The table we put together listed the band gap and effective hole mass of 11 crystals of three elements, all calculated with GAM in VASP 6.6.1.

| crystal | band gap (eV) | hole mass (mₑ) |
|---|---|---|
| GaIn6P7 (R3) | 1.1 | 0.19 |
| Al7Sb3As4 (R3m) | 0.4 | 0.22 |
| Al5Sb3P2 (R3m) | 0.3 | 0.22 |
| AlIn4P5 (I-4m2) | 1.4 | 0.24 |
| MgPbP2 (I-42d) | 0.7 | 0.24 |
| ZnGeP2 (I-42d) | 1.6 | 0.26 |
| SrCa2Te3 (P-3m1) | 1.8 | 0.36 |
| SrCa2Se3 (P-3m1) | 2.3 | 0.44 |
| SrCa2S3 (P-3m1) | 2.7 | 0.58 |
| AgPN2 (I-42d) | 2.1 | 1.23 |
| HfSiO4 (I4_1/amd) | 5.3 | 2.50 |

Crystals whose band gap was larger usually had an effective hole mass that was larger as well, with some exceptions. An exception we marked was GaIn6P7. Its band gap of 1.1 eV was larger than the 0.4 eV of Al7Sb3As4, but its effective hole mass of 0.19 mₑ came out smaller than the 0.22 mₑ of Al7Sb3As4. The largest band gap in the table belonged to HfSiO4 (5.3 eV), and the smallest band gap belonged to Al5Sb3P2 (0.3 eV).